The table below lists the elastic constant C44 and shear modulus of 10 crystals of space group P3m1, calculated with PET-OMat-S in UPET 0.3.1.

| crystal | C44 (GPa) | shear modulus (GPa) |
|---|---|---|
| TaVCN | 144.12 | 185 |
| CoIrRu | 138.07 | 160 |
| Co2Ni2PdPt | 73.82 | 90 |
| TiTaNb2C2 | 53.06 | 80 |
| Ge4SnC3 | 49.01 | 58 |
| Pb3TeSeS | 34.02 | 21 |
| CoCuAuSn | 33.08 | 20 |
| In3SbPN | 18.19 | 19 |
| AuSnBi | 12.90 | 7 |
| Mg4Te2SeS | 12.24 | 14 |

Crystals with a higher shear modulus tend to have a higher elastic constant C44 as well. Comparing Mg4Te2SeS with AuSnBi gives a counterexample. The shear modulus is higher for Mg4Te2SeS (14 GPa against 7 GPa), while the elastic constant C44 is lower (12.24 GPa against 12.90 GPa). TaVCN shows the highest elastic constant C44, 144.12 GPa, whereas Mg4Te2SeS shows the lowest, 12.24 GPa.